# Crystals that contain copper: density, longitudinal speed of sound and Debye temperature

Each row of the table belongs to one of 15 crystals that contain copper and shows its density, longitudinal speed of sound and Debye temperature, as UPET calculates them with PET-OMat-S.

| crystal | density (g/cm³) | longitudinal speed of sound (km/s) | elastic Debye temperature (K) |
|---|---|---|---|
| Al3Cu2Ru (P4/mmm) | 6.378 | 6.08 | 470.45 |
| VNiCu (Imm2) | 8.134 | 5.87 | 446.81 |
| CoCu2Ru (P3m1) | 9.690 | 5.28 | 403.17 |
| CoCu4 (I4/m) | 8.954 | 5.02 | 371.07 |
| SrCuH3 (cubic perovskite) | 4.807 | 5.00 | 437.46 |
| CeYZn2Cu2P4 (Pm) | 5.566 | 4.96 | 336.89 |
| Co2Cu2AsP (P4mm) | 7.897 | 4.90 | 262.26 |
| Hf2CoCuGe2 (R3m) | 10.145 | 4.76 | 346.02 |
| Al4Cu5Ir (C2/m) | 7.306 | 4.69 | 279.80 |
| KEuCu5Pd5 (Cmm2) | 8.256 | 4.25 | 290.60 |
| CdCuS2 (P-4m2) | 4.621 | 4.24 | 210.48 |
| Cu2PdSn (Pmn2_1) | 9.679 | 4.23 | 267.74 |
| NiCuSbAs (P3m1) | 7.743 | 4.22 | 251.08 |
| LiCuBrCl (Pm) | 3.491 | 3.58 | 195.72 |
| CuAuPt4Sn2 (Amm2) | 15.776 | 3.53 | 183.51 |

Of all entries, Al3Cu2Ru has the highest Debye temperature, at 470.45 K, and CuAuPt4Sn2 the lowest Debye temperature, at 183.51 K. In most cases, a crystal with a higher Debye temperature also shows a higher longitudinal speed of sound. The tendency does not hold for KEuCu5Pd5 and Co2Cu2AsP. Although KEuCu5Pd5 has a higher Debye temperature (290.60 K against 262.26 K), its longitudinal speed of sound is lower than that of Co2Cu2AsP (4.25 km/s against 4.90 km/s).